# Crystals that contain phosphorus: volume per atom, formation energy and density

The volume per atom, formation energy and density shown here for 12 crystals that contain phosphorus are calculated values. UPET 0.3.1 was used, with PET-OMAD-S as the method.

| crystal | structure | volume per atom (Å³) | formation energy (eV/atom) | density (g/cm³) |
|---|---|---|---|---|
| Al2In2As3P | Pmm2 | 24.7 | -0.318 | 4.53 |
| SrMg2AsP | P4mm | 26.6 | -0.827 | 3.02 |
| Mg2SnPBr3 | P4/mmm | 24.9 | -0.910 | 4.17 |
| Ga5In2P7 | R3m | 21.6 | -0.318 | 4.37 |
| AlB2PN2 | P3m1 | 9.4 | -0.670 | 3.17 |
| Ga3AsP2 | P4mm | 17.7 | -0.065 | 5.42 |
| TaWMo2P4 | Pmm2 | 14.5 | -0.750 | 9.77 |
| GaIn5As3P3 | Cm | 25.9 | -0.209 | 5.15 |
| B3AsPN | P3m1 | 10.4 | -0.095 | 4.07 |
| MgSiP2 | R-3m | 16.3 | -0.282 | 2.91 |
| In4Sb2AsP | P-42m | 30.5 | -0.107 | 5.50 |
| Rb2Ti2Au2PN3 | Fmm2 | 23.4 | -0.450 | 5.21 |

The formation energy of Ga3AsP2, -0.065 eV/atom, is the highest value in the table. At the other end, -0.910 eV/atom is obtained for Mg2SnPBr3. When the formation energy and the density are compared across the table, no consistent relation is found. Among the listed crystals, 3 contain magnesium. Their mean formation energy is -0.673 eV/atom, against -0.331 eV/atom for the others. Calculations of this kind do not show whether all of these crystals can be made. Some of them exist only on paper.